We calculated formation energy, effective hole mass and effective electron mass for 9 crystals that contain sulfur. The method was PBEsol, and the program was GPAW. The calculations say nothing about whether each crystal can be made. Some are only known on paper.

| crystal | structure | formation energy (eV/atom) | hole mass (mₑ) | electron mass (mₑ) |
|---|---|---|---|---|
| Cd6Te3SeS2 | Cm | -0.4738 | 0.168 | 0.1 |
| Zn5HgS6 | P3m1 | -0.7073 | 0.500 | 0.1 |
| Zn3TeS2 | R3 | -0.6292 | 0.324 | 0.2 |
| YAgSO | R3m | -1.7625 | 0.519 | 0.3 |
| Mg4Ta2S9 | P-3c1 | -1.1610 | 0.553 | 0.5 |
| CaMg2S3 | P-3m1 | -1.7164 | 0.505 | 0.5 |
| LiNbS3 | R-3 | -1.0375 | 0.788 | 0.8 |
| Ge2Se3S | P1 | -0.2582 | 2.747 | 1.2 |
| CaTiSb2S6 | R3 | -0.9273 | 0.540 | 1.5 |

The formation energy ranges from -1.7625 eV/atom for YAgSO to -0.2582 eV/atom for Ge2Se3S. The effective hole mass and the formation energy show no clear relation in this table. With an effective hole mass of 0.500 mₑ, Zn5HgS6 nearly matches CaMg2S3 at 0.505 mₑ. The formation energy is -0.7073 eV/atom for Zn5HgS6 but -1.7164 eV/atom for CaMg2S3.